Sheets that contain indium: calculated energy above the bulk and band gap

For 13 sheets that contain indium, the energy above the bulk and band gap listed here were calculated with PBE+D3(BJ), using VASP.

```
crystal               form  energy above the bulk (J/m²)  band gap (eV)
InSb              4 layers                           0.9          0.000
ScInSe3           3 layers                           0.6          0.000
ScNb2InSe4S4      2 layers                           0.5          0.000
In2Bi2As3Br3  single layer                           0.4          0.450
InAuSe2           2 layers                           0.4          0.000
AlInTe3           2 layers                           0.4          0.000
GaInTeSe          4 layers                           0.3          0.305
In2Se2S           2 layers                           0.3          0.739
Ga5In3Se8         2 layers                           0.3          1.223
Ga3InSe4      single layer                           0.3          1.808
In6TeSe2S3    single layer                           0.3          1.555
InCuP2Se6         2 layers                           0.3          0.809
In4TeSeS2         3 layers                           0.3          0.817
```

Where the band gap is larger, the energy above the bulk is usually lower. Against this tendency, In2Bi2As3Br3 has a larger band gap than GaInTeSe (0.450 eV against 0.305 eV) but a higher energy above the bulk (0.4 J/m² against 0.3 J/m²). On average, the band gap is 1.112 eV for the 3 crystals that contain gallium, against 0.437 eV for the rest.